The values in this table are volume per atom and lattice parameter c for 10 crystals of space group P31m, calculated in GPAW 26.7.0 at the LDA level.

| crystal | volume per atom (Å³) | c (Å) |
|---|---|---|
| CdHg3Pb2Se3S3 | 28.86 | 6.8472 |
| Ge2SnSe3S3 | 21.18 | 5.8184 |
| Al5BP6 | 18.39 | 6.1274 |
| GeSn5C6 | 14.75 | 5.6764 |
| Hf3Ti2SiC6 | 12.76 | 4.4857 |
| Hf3TiSi2C6 | 12.72 | 4.7714 |
| Ge5SnC6 | 12.29 | 5.3513 |
| Si5GeC6 | 10.43 | 5.0668 |
| B6AsP2N3 | 8.79 | 4.8734 |
| Al2InB3N6 | 8.67 | 4.7989 |

In most cases, a crystal whose lattice parameter c is larger also has a volume per atom that is larger. Si5GeC6 goes against this. Its lattice parameter c is larger than that of Hf3Ti2SiC6 (5.0668 Å against 4.4857 Å), yet its volume per atom is smaller (10.43 Å³ against 12.76 Å³). At the top end of the lattice parameter c column sits CdHg3Pb2Se3S3 with 6.8472 Å. At the bottom end sits Hf3Ti2SiC6 with 4.4857 Å. With LDA, volumes usually come out a little smaller than measured, so the densities end up slightly high.